### Calculated maximum shift of a host atom, outward shift of the neighbours and defect formation energy of point defects in crystals that contain aluminium

You'll find 7 point defects in crystals that contain aluminium listed below together with their maximum shift of a host atom, outward shift of the neighbours and defect formation energy, each calculated with MACE-MPA-0+D3(BJ) using MACE.

```
crystal       crystal structure                                                                 defect  max. shift of a host atom (Å)  mean outward shift of neighbours (Å)  defect formation energy (eV)
AlGaCu2Se4                  I-4                                    Cu-on-Al antisite, cell of 40 atoms                            0.1                                -0.029                         1.854
AlGa2N3                    P3m1                             Al vacancy (site 1 of 2), cell of 35 atoms                            0.3                                 0.295                         8.954
YSc2AlO6                     Cm                       Y-on-Sc antisite (site 1 of 2), cell of 30 atoms                            0.3                                 0.095                         0.536
AlN                    wurtzite  N vacancy, −0.5% biaxial strain in the (0001) plane, cell of 35 atoms                            0.1                                -0.083                         5.632
Al4Ga2As5P                   Cm                      As-on-Al antisite (site 4 of 4), cell of 36 atoms                            0.1                                 0.048                         1.623
Al4In4Sb5As3                R3m                     As-on-Al antisite (next to 4 Sb), cell of 48 atoms                            0.1                                 0.064                         1.082
Al4SbAs3                  P-43m                                    Al-on-As antisite, cell of 32 atoms                            0.1                                 0.089                         2.522
```

The outward shift of the neighbours is largest for the Al vacancy in AlGa2N3, at 0.295 Å, and smallest for the N vacancy in AlN, at -0.083 Å. There is a general tendency for the maximum shift of a host atom to be larger where the outward shift of the neighbours is larger.

These are neutral defects, and the energies are for atoms swapped with the pure elements.